## Calculated surface energy and minimum direct gap for films that contain sulfur

Below are 10 films that contain sulfur. For each, surface energy and minimum direct gap were computed with PBEsol in the unnamed plane-wave code.

```
crystal,crystal structure,film,surface energy (J/m²),minimum direct gap (eV)
CdSO4(100),Pmn2_1,13.0 Å,0.39,3.4
ZnS(11-20),P6_3mc,9.5 Å,0.51,2.5
SiS2(110),I-42d,13.6 Å,0.70,2.4
CdPbSeS(11-20),R3m,6.3 Å,0.33,1.8
Sr2MgB2S6(100),C2/m,9.7 Å,0.49,1.6
Mg2InCuS4(100),I-42m,5.6 Å,1.04,1.3
Ag2GeTeS2(100),Imm2,4.1 Å,0.27,1.1
SnSeS(110),Imma,5.3 Å,0.33,1.1
SrS3(100),Aea2,13.5 Å,0.32,1.0
Pb4TeSe2S(110),P4mm,9.2 Å,0.25,0.5
```

The highest surface energy belongs to Mg2InCuS4(100) (1.04 J/m²), and the lowest surface energy to Pb4TeSe2S(110) (0.25 J/m²). Minimum direct gap and surface energy go together, as a rule. A larger minimum direct gap mostly comes with a higher surface energy. Exceptions exist. Take CdSO4(100): its minimum direct gap, 3.4 eV, is larger than that of Mg2InCuS4(100), 1.3 eV. Yet its surface energy, 0.39 J/m², is lower than that of Mg2InCuS4(100), 1.04 J/m². The 3 crystals that contain selenium have a mean surface energy of 0.30 J/m². The others average 0.53 J/m².